# Point defects in crystals that contain iron: maximum atomic spin moment, maximum gap near the Fermi level and change in volume per atom

Here are 11 point defects in crystals that contain iron with their maximum atomic spin moment, maximum gap near the Fermi level and change in volume per atom. The values come from PBEsol calculations run in VASP.

\begin{tabular}{lrrrrr}
\hline
crystal & crystal structure & defect & max. spin moment of an atom (μB) & max. gap near the Fermi level (eV) & change in volume (\%) \\
\hline
BiFeO3 & R3c & Mg-doped, cell of 30 atoms & 3.6 & 0.3 & -4.1 \\
AlFe2BiO6 & R3 & Pb-doped, cell of 40 atoms & 3.6 & 0.2 & -0.4 \\
NbFeO4 & I-4m2 & Mg-doped, cell of 36 atoms & 3.7 & 0.2 & 0.1 \\
La3FeO6 & Cmc2\_1 & 4.17\% N & 3.7 & 0.5 & 0.1 \\
Na4FeO4 & P-1 & 6.25\% Mg & 3.8 & 0.4 & -1.1 \\
FeBO3 & R-3c & In-doped, cell of 40 atoms & 3.9 & 0.6 & 2.8 \\
FePO4 & P2\_1/c & Sn-doped, cell of 24 atoms & 3.9 & 0.9 & 1.8 \\
ScFeBi2O6 & R3 & Ti-doped, cell of 30 atoms & 3.9 & 0.8 & -2.9 \\
LaFeBi2O6 & R3 & Pb-doped, cell of 40 atoms & 3.9 & 0.3 & -0.5 \\
AlFeBi2O6 & R3 & Sc-doped, cell of 40 atoms & 3.9 & 0.8 & 1.2 \\
Fe2S3O12 & R-3 & Al-doped, cell of 34 atoms & 4.0 & 1.0 & -2.8 \\
\hline
\end{tabular}

Going up in maximum atomic spin moment, the maximum gap near the Fermi level mostly goes up as well: a larger maximum atomic spin moment tends to come with a larger maximum gap near the Fermi level. Pb-doped LaFeBi2O6 and La3FeO6 with 4.17% N go against it. The maximum atomic spin moment of Pb-doped LaFeBi2O6 is larger than that of La3FeO6 with 4.17% N (3.9 μB and 3.7 μB), but the maximum gap near the Fermi level of Pb-doped LaFeBi2O6 is smaller: 0.3 eV compared with 0.5 eV.